## Calculated maximum zone-centre phonon frequency without LO shift, minimum optical phonon frequency and lattice parameter a for crystals of space group Pm-3m that contain nitrogen

The table below lists the maximum zone-centre phonon frequency without LO shift, minimum optical phonon frequency and lattice parameter a of 8 crystals of space group Pm-3m that contain nitrogen, which I calculated with PBEsol in GPAW.

| crystal | max. phonon at Γ, no LO shift (cm⁻¹) | min. optical phonon at Γ (cm⁻¹) | a (Å) |
|---|---|---|---|
| Sr3BiN | 234 | 70.93 | 5.180 |
| Ca3BiN | 305 | 98.01 | 4.853 |
| Y3InN | 419 | 114.47 | 4.754 |
| HfIn3N4 | 468 | 107.51 | 4.653 |
| ScIn3N4 | 493 | 118.48 | 4.604 |
| Sc3InN | 494 | 153.73 | 4.413 |
| Sc3HfN4 | 543 | 202.73 | 4.468 |
| Ti3AlN | 661 | 180.41 | 4.091 |

Crystals with a higher maximum zone-centre phonon frequency without LO shift mostly had a smaller lattice parameter a. Sc3HfN4 and Sc3InN did not fit this. The maximum zone-centre phonon frequency without LO shift of Sc3HfN4 was higher (543 cm⁻¹ against 494 cm⁻¹), but its lattice parameter a was larger, 4.468 Å against 4.413 Å. The lattice parameter a ranged from 4.091 Å for Ti3AlN up to 5.180 Å for Sr3BiN.